Minimum optical phonon frequency and shear modulus of crystals of space group Cm that contain carbon

For 12 crystals of space group Cm that contain carbon, the minimum optical phonon frequency and shear modulus given below were calculated with PET-MAD-S 1.6 using UPET 0.3.1.

```
crystal     min. optical phonon at Γ (cm⁻¹)  shear modulus (GPa)
Si2Ge3C7                                -45                   68
Si3Ge3C                                  77                   63
Si5Ge4SnC2                               89                   63
Nb2V2CN3                                120                  115
Si3PbC4                                 124                  126
Si4GeC                                  138                   72
Ti5WC3                                  141                   67
Si4SnC5                                 157                  157
Si2Ge3C5                                163                  152
TaWCN                                   168                  190
TaNbCN                                  171                  160
Ti3VC2N2                                187                  169
```

Among these crystals the minimum optical phonon frequency is highest for Ti3VC2N2 (187 cm⁻¹) and lowest for Si2Ge3C7 (-45 cm⁻¹). Crystals with a higher shear modulus generally have a higher minimum optical phonon frequency. The tendency does not hold for Nb2V2CN3 and Ti5WC3: the shear modulus of Nb2V2CN3 is higher (115 GPa against 67 GPa), while its minimum optical phonon frequency is lower (120 cm⁻¹ against 141 cm⁻¹). The minimum optical phonon frequency averages 84 cm⁻¹ among the 5 crystals that contain germanium and 153 cm⁻¹ among the rest. By convention, the table gives imaginary phonon frequencies as negative numbers, and a structure showing one is unstable in this form.